# Density of states near the Fermi level, distance to the site's neighbours and change in volume per atom for a set of point defects in crystals that contain niobium

In this exercise we work with 11 point defects in crystals that contain niobium, whose density of states near the Fermi level, distance to the site's neighbours and change in volume per atom were computed at the r2SCAN level in the unnamed plane-wave code.

```
crystal     crystal structure                                                             defect  DOS within 0.4 eV of the Fermi level (states/eV per atom)  mean distance to neighbours (Å)  change in volume (%)
Nb                        bcc                                                           3.12% Ba                                                      1.308                           2.9769                   2.0
Nb3In                   Pm-3n                                         Ga-doped, cell of 32 atoms                                                      1.227                           2.8833                  -0.9
Nb3Ir                   Pm-3n                                         Co-doped, cell of 32 atoms                                                      0.724                           2.8530                  -0.6
Li4TiNb3                 R-3m  Mn-doped, −1% biaxial strain in the (111) plane, cell of 32 atoms                                                      0.566                           2.6214                  -0.1
NbAs2                  I4/mmm                                                           11.1% Ti                                                      0.436                           2.7943                  -0.4
Nb2GaC               P6_3/mmc                                         Sn-doped, cell of 32 atoms                                                      0.399                           3.0169                   1.2
Nb4SiC3              P6_3/mmc                                                           4.17% Hf                                                      0.388                           2.2326                   0.5
Nb4C3                    R-3m                                          B-doped, cell of 28 atoms                                                      0.371                           2.2697                   0.5
Ta3Nb3C2N4                 Cm                                                             25% Si                                                      0.355                           2.3714                   4.4
NbWSi2C4                 P3m1                                          N-doped, cell of 32 atoms                                                      0.304                           2.0555                  -0.6
Hf3Nb2C5                 R-3m                                          N-doped, cell of 30 atoms                                                      0.265                           2.3166                  -0.2
```

Reading down the column, Nb with 3.12% Ba has the highest density of states near the Fermi level, 1.308 states/eV per atom, and N-doped Hf3Nb2C5 the lowest, 0.265 states/eV per atom. If the rows are compared pairwise, the one with the higher density of states near the Fermi level usually also has the larger distance to the site's neighbours. Against the tendency, Co-doped Nb3Ir combines a higher density of states near the Fermi level than Sn-doped Nb2GaC (0.724 states/eV per atom against 0.399 states/eV per atom) with a distance to the site's neighbours that is smaller (2.8530 Å against 3.0169 Å). Likewise, compare Nb4SiC3 with 4.17% Hf with Ta3Nb3C2N4 with 25% Si. The density of states near the Fermi level of Nb4SiC3 with 4.17% Hf is higher (0.388 states/eV per atom versus 0.355 states/eV per atom), and still its distance to the site's neighbours of 2.2326 Å is smaller than that of Ta3Nb3C2N4 with 25% Si, which is 2.3714 Å. If only the 6 crystals that contain carbon are taken, the mean density of states near the Fermi level is 0.347 states/eV per atom. Without them it is 0.852 states/eV per atom.